Table of mean nearest-neighbour distance and minimum direct gap for films with (110) faces

The table lists the mean nearest-neighbour distance and minimum direct gap of 8 films with (110) faces, calculated with LDA in SIESTA.

```json
[
  {"crystal": "Hf2Sn3O10(110)", "crystal structure": "–", "film": "7 Å, Hf at the surface", "mean nearest-neighbour distance (Å)": 1.9787, "minimum direct gap (eV)": 1.624},
  {"crystal": "MgZnO2(110)", "crystal structure": "P4/mmm", "film": "10.6 Å", "mean nearest-neighbour distance (Å)": 2.0876, "minimum direct gap (eV)": 2.998},
  {"crystal": "InN(110)", "crystal structure": "zinc blende", "film": "7.1 Å", "mean nearest-neighbour distance (Å)": 2.1000, "minimum direct gap (eV)": 0.783},
  {"crystal": "GaCuSe2(110)", "crystal structure": "I-42d", "film": "7.9 Å", "mean nearest-neighbour distance (Å)": 2.3639, "minimum direct gap (eV)": 1.257},
  {"crystal": "AgBr(110)", "crystal structure": "–", "film": "14 Å, Ag at the surface", "mean nearest-neighbour distance (Å)": 2.7393, "minimum direct gap (eV)": 0.679},
  {"crystal": "Na2Te(110)", "crystal structure": "antifluorite", "film": "10.2 Å", "mean nearest-neighbour distance (Å)": 3.0164, "minimum direct gap (eV)": 2.292},
  {"crystal": "CaTe(110)", "crystal structure": "rock salt", "film": "6.7 Å", "mean nearest-neighbour distance (Å)": 3.0646, "minimum direct gap (eV)": 0.849},
  {"crystal": "CsI(110)", "crystal structure": "–", "film": "10 Å, Cs at the surface", "mean nearest-neighbour distance (Å)": 3.7461, "minimum direct gap (eV)": 3.401}
]
```

No clear relation between minimum direct gap and mean nearest-neighbour distance showed up in this table. The smallest minimum direct gap in the table belonged to AgBr(110) (0.679 eV), the largest to CsI(110) (3.401 eV).